Crystals of space group R3m compared by effective electron mass and band gap

Below are 7 crystals of space group R3m with their effective electron mass and band gap. The values come from LDA calculations in VASP. Structural relaxation had been carried out beforehand with PBE+D3(BJ).

| crystal | electron mass (mₑ) | band gap (eV) |
|---|---|---|
| LuTlAsCl | 0.708 | 1.626 |
| Ta2WMoO11 | 0.679 | 2.611 |
| MoSe2 | 0.537 | 0.675 |
| MoTeSe | 0.525 | 0.528 |
| CuHClF | 0.339 | 0.999 |
| NaBiAsBr | 0.328 | 0.749 |
| ZnPbTeSe | 0.270 | 0.467 |

Where the effective electron mass is larger, the band gap is mostly larger too. Compare MoSe2 with CuHClF: the effective electron mass is 0.537 mₑ and 0.339 mₑ respectively, so MoSe2 has the larger effective electron mass, yet its band gap is smaller (0.675 eV against 0.999 eV).